# Table of density of states near the Fermi level and Fermi velocity for crystals of space group Pmm2

Using VASP at the SCAN level, the density of states near the Fermi level and Fermi velocity were obtained for 12 crystals of space group Pmm2. They are listed below. Structural relaxation had been carried out beforehand with PBE. The mean atomic mass needs no calculation beyond the formula itself.

```
crystal   mean atomic mass (u)  DOS within 0.2 eV of the Fermi level (states/eV per atom)  mean Fermi velocity (×10⁵ m/s)
Mn2CrCo                  55.20                                                      1.148                            2.71
Mn2CoNi                  56.88                                                      1.092                            2.06
YHf2Ta                  156.71                                                      0.882                            2.89
TiCu2W                   89.70                                                      0.759                            3.87
TiTaCu2                  88.98                                                      0.686                            3.60
TaNbCN                   74.97                                                      0.528                            3.82
Al2CoNi                  42.90                                                      0.509                            3.70
ZrHClO                   35.92                                                      0.499                            2.27
InBSbAs                  80.58                                                      0.454                            6.61
InBSbP                   69.59                                                      0.432                            7.12
InAuPdPt                153.32                                                      0.266                            8.72
AlInAsN                  57.68                                                      0.259                            7.55
```

At 1.148 states/eV per atom, the density of states near the Fermi level of Mn2CrCo is the highest in the table. That of AlInAsN, 0.259 states/eV per atom, is the lowest. Where the density of states near the Fermi level is higher, the Fermi velocity is mostly lower. Compare TiCu2W with ZrHClO: the density of states near the Fermi level is 0.759 states/eV per atom and 0.499 states/eV per atom respectively, so TiCu2W has the higher density of states near the Fermi level, yet its Fermi velocity is higher (3.87 ×10⁵ m/s against 2.27 ×10⁵ m/s).